## Table of volume per atom, electronic permittivity, birefringence and static permittivity for crystals of three elements

The table below covers 8 crystals of three elements. For each one it gives the volume per atom, electronic permittivity, birefringence and static permittivity as I computed them with PBEsol in VASP 6.6.1.

```
crystal      structure  volume per atom (Å³)  electronic relative permittivity  birefringence, extraordinary less ordinary index  static relative permittivity
NaScO2        I4_1/amd                 11.25                               4.2                                            0.0129                         41.49
NbGaO4           I-4m2                 12.17                               5.4                                           −0.0213                         27.89
LaAlO3          I4/mcm                 10.78                               4.8                                            0.0343                         26.76
TiPtSn    half-Heusler                 19.43                              19.9                                            0.0000                         25.29
ScInO3             R32                 12.21                               4.8                                           −0.0830                         16.37
Al2AsP             R3m                 21.66                               8.9                                            0.0000                         11.02
Rb2SnCl6         Fm-3m                 28.58                               3.0                                            0.0000                          7.65
CaTiF6           Fm-3m                 17.44                               2.2                                            0.0000                          6.26
```

- As a rough trend, the entries with a larger volume per atom have a lower static permittivity.
- It doesn't hold for every pair. For Al2AsP I get a volume per atom of 21.66 Å³ and a static permittivity of 11.02, for CaTiF6 a volume per atom of 17.44 Å³ and a static permittivity of 6.26, so Al2AsP has the larger volume per atom but its static permittivity is higher.
- Averaged over the 4 crystals that contain oxygen, the volume per atom is 11.60 Å³. For the rest it is 21.78 Å³.